For 14 crystals that contain tungsten, the Fermi velocity, mean nearest-neighbour distance and product of resistivity and mean free path were computed at the PBEsol level with VASP 6.6.1. The results are collected in the table.

\begin{tabular}{lrrrr}
\hline
crystal & structure & mean Fermi velocity (×10⁵ m/s) & mean nearest-neighbour distance (Å) & resistivity × mean free path (×10⁻¹⁶ Ω m²) \\
\hline
Nb3W & P4/mmm & 5.61 & 2.7904 & 5.08 \\
TaW & CsCl type & 7.14 & 2.7794 & 6.11 \\
WMo3 & R-3m & 7.63 & 2.7138 & 6.55 \\
TiW2 & CdI2 type & 3.77 & 2.7077 & 6.67 \\
W3Mo & R-3m & 7.86 & 2.7284 & 7.74 \\
NbWMo2 & C2/m & 7.46 & 2.7363 & 8.02 \\
TaAl2W & P4/mmm & 4.81 & 2.7586 & 8.25 \\
TaWC2 & Pmm2 & 3.69 & 2.2048 & 8.30 \\
TaWMo2 & Cmm2 & 7.10 & 2.7083 & 8.99 \\
WMoSiB & P3m1 & 3.63 & 2.3231 & 9.15 \\
Pt3W & I4/mmm & 4.20 & 2.7401 & 9.31 \\
WSiGe2 & P-4m2 & 3.06 & 2.4150 & 12.15 \\
TiAl2W & Cmmm & 4.20 & 2.7318 & 12.79 \\
HfWC & P3m1 & 2.24 & 2.1720 & 51.26 \\
\hline
\end{tabular}

The Fermi velocity ranges from 2.24 ×10⁵ m/s for HfWC to 7.86 ×10⁵ m/s for W3Mo. The product of resistivity and mean free path is mostly smaller where the Fermi velocity is higher. This tendency is not followed by TaWMo2 and TiW2. Although TaWMo2 has the higher Fermi velocity (7.10 ×10⁵ m/s against 3.77 ×10⁵ m/s), its product of resistivity and mean free path is larger (8.99 ×10⁻¹⁶ Ω m² against 6.67 ×10⁻¹⁶ Ω m²). Also inconsistent with the tendency are the values for W3Mo and Nb3W. The product of resistivity and mean free path of W3Mo is larger (7.74 ×10⁻¹⁶ Ω m² against 5.08 ×10⁻¹⁶ Ω m²), even though W3Mo has the higher Fermi velocity (7.86 ×10⁵ m/s against 5.61 ×10⁵ m/s). Averaged over the 5 crystals that contain molybdenum, the Fermi velocity is 6.74 ×10⁵ m/s. For the other crystals the average is 4.30 ×10⁵ m/s.